The 18 crystals of three elements below are listed with their transverse speed of sound, Poisson's ratio and longitudinal speed of sound, computed by MACE-MPA-0 in MACE 0.3.16.

```
crystal,structure,transverse speed of sound (km/s),Poisson's ratio,longitudinal speed of sound (km/s)
In2Ag3Sn,P4/mmm,0.751,0.457,2.655
GaFe6Ge2,P-62m,2.138,0.389,5.013
LiZnGa2,P2/m,1.519,0.378,3.426
MgZnO2,Cmmm,2.713,0.373,6.024
Cd2TeSe,R3m,1.553,0.341,3.162
La4S5O,Cm,2.130,0.339,4.313
ZrMoN2,P-6m2,3.885,0.332,7.739
VWO5,Pmn2_1,3.135,0.320,6.088
AlCo2Rh,Pmmm,3.041,0.312,5.815
ScInO3,Pna2_1,3.614,0.303,6.797
AlGa2Sb3,P3m1,2.276,0.284,4.144
TaNb2P3,P-3m1,3.121,0.278,5.631
MnFePt,Fmm2,2.392,0.264,4.225
ZrNbSi2,Pm,4.017,0.258,7.035
NaTaO2,P6_3/mmc,3.459,0.242,5.926
MgNb2S4,Pnnm,3.555,0.239,6.073
NdGaGe,P-6m2,2.548,0.233,4.317
VSiGe,P4mm,3.975,0.227,6.689
```

Of the crystals listed, In2Ag3Sn has the highest Poisson's ratio (0.457) and VSiGe the lowest (0.227). Crystals with a higher Poisson's ratio tend to have a lower transverse speed of sound. An exception is ZrMoN2: its Poisson's ratio is higher than that of NdGaGe (0.332 against 0.233), yet its transverse speed of sound is higher (3.885 km/s against 2.548 km/s).